I ran rSCAN calculations in GPAW on 12 crystals of four elements, and the table below collects their band gaps. All calculations start from structures relaxed with HSE06. Unlike the other columns, the mean atomic mass follows from the formula alone.

```
crystal      structure  band gap (eV)  mean atomic mass (u)
Li6PBrO5         F-43m          6.128                  17.9
Li6PIO5          F-43m          6.084                  21.5
LaYV2O8            I-4          3.310                  38.1
HfZn2SiO6           R3          4.168                  43.3
Sc2CuAgS4          I-4          1.549                  48.7
Ba2ZrGeO6       P4/mmm          2.272                  53.5
SrGe2PbO6        Fm-3m          0.271                  53.6
Ba2ZrSnO6       P4/mmm          3.067                  58.1
ZnCu2SiTe4       I-42m          0.560                  91.4
Ti4PdPt3Ge4      P-43m          1.036                  97.8
Zr4PdPt3Ge4      P-43m          1.072                 112.3
Hf4PdPt3Ge4      P-43m          0.985                 141.3
```

- As a rule, the mean atomic mass is lower where the band gap is larger, with some exceptions.
- I note an exception in Zr4PdPt3Ge4 and SrGe2PbO6. The band gap is 1.072 eV for Zr4PdPt3Ge4 and 0.271 eV for SrGe2PbO6, and the mean atomic mass is 112.3 u and 53.6 u, so the mean atomic mass of Zr4PdPt3Ge4 is higher.
- Ba2ZrSnO6 compared with Sc2CuAgS4 is a further case. Its band gap is larger (3.067 eV vs. 1.549 eV), and its mean atomic mass is nevertheless higher (58.1 u vs. 48.7 u).
- Down the group, the band gap goes up and down rather than steadily: Ti4PdPt3Ge4 1.036 eV, Zr4PdPt3Ge4 1.072 eV, Hf4PdPt3Ge4 0.985 eV.